## Effective electron mass and formation energy of crystals that contain lanthanum

The values below are calculated, not measured. They give the effective electron mass and formation energy of 11 crystals that contain lanthanum, from PBEsol runs in GPAW 26.7.0.

| crystal | structure | electron mass (mₑ) | formation energy (eV/atom) |
|---|---|---|---|
| La2TiBiO6 | R3 | 4.70 | −2.754 |
| Cs2NaLaCl6 | P4/mmm | 2.67 | −2.163 |
| LaYAg2W4O16 | C2 | 1.29 | −2.289 |
| La2S2O | P2_1/c | 1.27 | −2.730 |
| LaYO3 | P-3m1 | 1.04 | −3.513 |
| La2LuY3O9 | P3m1 | 1.01 | −3.522 |
| BaLa2ZrO6 | P2_1/c | 0.65 | −3.210 |
| KLaHf2O6 | Pmm2 | 0.62 | −3.302 |
| RbLaTa2O7 | P4/mmm | 0.50 | −2.972 |
| BaLaBiI8 | C2 | 0.49 | −1.369 |
| NaLaO2 | R-3m | 0.45 | −2.655 |

The effective electron mass ranges from 0.45 mₑ for NaLaO2 to 4.70 mₑ for La2TiBiO6. For these crystals, the formation energy and the effective electron mass do not seem to be related. Compare La2TiBiO6 with La2S2O. Their formation energy is close, −2.754 eV/atom and −2.730 eV/atom. But the effective electron mass is 4.70 mₑ for La2TiBiO6 and 1.27 mₑ for La2S2O.